## Calculated values: band gap and effective electron mass of crystals that contain molybdenum

The table below lists band gap and effective electron mass for 8 crystals that contain molybdenum, calculated with rev-vdW-DF2 in VASP. Mean atomic mass comes from the formula alone, not from the calculations.

| crystal | band gap (eV) | electron mass (mₑ) | mean atomic mass (u) |
|---|---|---|---|
| W2Mo2Te6SeS (Cm) | 0.503 | 0.632 | 119.68 |
| Mo4Te7S (Cm) | 0.538 | 0.614 | 109.09 |
| WMoTe3Se (Imm2) | 0.610 | 0.616 | 123.59 |
| Mo2Te3Se (Pmn2_1) | 0.675 | 0.544 | 108.95 |
| W3MoO8 (Imm2) | 0.706 | 0.647 | 64.62 |
| MoS2 (R3m) | 0.849 | 0.642 | 53.36 |
| WMoS4 (P-3m1) | 0.859 | 0.634 | 68.01 |
| MoH3F3 (R3m) | 2.328 | 2.612 | 22.28 |

The effective electron mass of MoH3F3 is the largest in the set (2.612 mₑ), and that of Mo2Te3Se is the smallest (0.544 mₑ). In most cases, the crystal with the higher mean atomic mass has the smaller effective electron mass. W2Mo2Te6SeS and Mo2Te3Se do not fit the tendency. The mean atomic mass of W2Mo2Te6SeS is higher (119.68 u against 108.95 u), while its effective electron mass is larger (0.632 mₑ against 0.544 mₑ).